### Crystals that contain oxygen and their mean nearest-neighbour distance, formation energy and band gap

The table below lists the mean nearest-neighbour distance, formation energy and band gap of 14 crystals that contain oxygen, calculated with r2SCAN in VASP.

| crystal | structure | mean nearest-neighbour distance (Å) | formation energy (eV/atom) | band gap (eV) |
|---|---|---|---|---|
| Ga3WMo2O12 | C2/m | 1.91 | -2.152 | 0.0 |
| Hf4C3O | R-3m | 2.26 | -1.599 | 0.0 |
| NaRu2BiO6 | P4/mmm | 2.08 | -1.197 | 0.0 |
| Cd3SnO | Pm-3m | 2.53 | -0.199 | 0.0 |
| InCuO | C2/c | 2.00 | -0.541 | 0.0 |
| Al2TeO2 | I4/mmm | 2.18 | -1.855 | 0.0 |
| MgZn6SnO8 | Cm | 1.98 | -1.691 | 0.6 |
| VSn3O8 | Immm | 1.99 | -2.064 | 1.0 |
| TaNb5O15 | P1 | 1.92 | -2.924 | 3.1 |
| LaCO | C2/m | 2.02 | -2.213 | 3.4 |
| HfSi3O8 | Immm | 1.80 | -2.990 | 4.3 |
| KScSiO4 | P6_3 | 1.85 | -3.121 | 4.8 |
| Sc2Ge2O7 | C2/c | 1.81 | -2.795 | 5.0 |
| Li4Al3GaO8 | P1 | 1.82 | -2.831 | 5.3 |

Across the table, band gap and formation energy tend to move in opposite directions: where the band gap is larger, the formation energy is mostly lower. This does not hold for MgZn6SnO8 and Ga3WMo2O12. The band gap of MgZn6SnO8 is larger (0.6 eV against 0.0 eV), while its formation energy is higher (-1.691 eV/atom against -2.152 eV/atom). Of all entries, Cd3SnO has the highest formation energy (-0.199 eV/atom) and KScSiO4 the lowest (-3.121 eV/atom). The 3 crystals that contain tin have a mean formation energy of -1.318 eV/atom, while the others average -2.202 eV/atom.